The table below lists work function and mean nearest-neighbour distance for 7 films that contain titanium. All values were calculated with PBE in Quantum ESPRESSO.

```
crystal	crystal structure	film	work function (eV)	mean nearest-neighbour distance (Å)
TiAl4(110)	C2/m	9.0 Å	4.18	2.6916
TiTa2W3(100)	P2/m	8.4 Å	3.87	2.6481
Ti3Al(10-10)	–	11 Å, Al at the surface	4.40	2.6370
TiGe2(100)	Fddd	6.3 Å	4.04	2.5667
TiNbCN(110)	P4/mmm	8.8 Å	3.35	2.0915
Ti2O(10-10)	CdI2 type	10.3 Å	3.61	2.0808
Ti2O3(001)	Pnma	16.4 Å	3.41	2.0133
```

Crystals with a larger work function mostly have a larger mean nearest-neighbour distance as well. It is a tendency, not a strict rule. Ti3Al(10-10) and TiAl4(110) go against this. Ti3Al(10-10) has the larger work function, 4.40 eV against 4.18 eV. Yet its mean nearest-neighbour distance is smaller, 2.6370 Å against 2.6916 Å. For mean nearest-neighbour distance, TiAl4(110) is at the top with 2.6916 Å. Ti2O3(001) is at the bottom with 2.0133 Å.